## Crystals that contain aluminium: minimum direct gap, volume per atom, effective hole mass and density

Calculations with AM05 in SIESTA supply the minimum direct gap, volume per atom, effective hole mass and density of 10 crystals that contain aluminium, and these values make up the table below.

| crystal | minimum direct gap (eV) | volume per atom (Å³) | hole mass (mₑ) | density (g/cm³) |
|---|---|---|---|---|
| Ga3AlN4 (P3m1) | 2.345 | 11.253 | 0.52 | 5.389 |
| AlBN2 (P3m1) | 5.146 | 8.248 | 0.83 | 3.312 |
| Al3Sb2As (I-4m2) | 0.966 | 27.391 | 0.18 | 4.035 |
| Al2O3 (C2/m) | 4.739 | 9.485 | 3.76 | 3.570 |
| Al5InSb6 (P31m) | 0.914 | 30.495 | 0.18 | 4.448 |
| AlGa3SbAs3 (Cm) | 0.354 | 24.718 | 0.08 | 4.893 |
| Al3As2P (P3m1) | 2.179 | 22.407 | 0.27 | 3.233 |
| LiAl2AgTe4 (I-4) | 1.895 | 30.425 | 0.40 | 4.633 |
| AlCd2AuTe4 (I-42m) | 0.494 | 32.049 | 0.15 | 6.212 |
| LiAlCd2Te4 (I-42m) | 1.693 | 32.096 | 0.32 | 4.974 |

Among these crystals, AlBN2 has the largest minimum direct gap and AlGa3SbAs3 the smallest. In most cases, the crystals whose effective hole mass is larger are also those whose minimum direct gap is larger.

One exception is Al2O3. Its effective hole mass of 3.76 mₑ exceeds the 0.83 mₑ of AlBN2, while its minimum direct gap, at 4.739 eV, is smaller than that of AlBN2, at 5.146 eV. The 3 crystals that contain antimony have a mean minimum direct gap of 0.745 eV, the others one of 2.642 eV.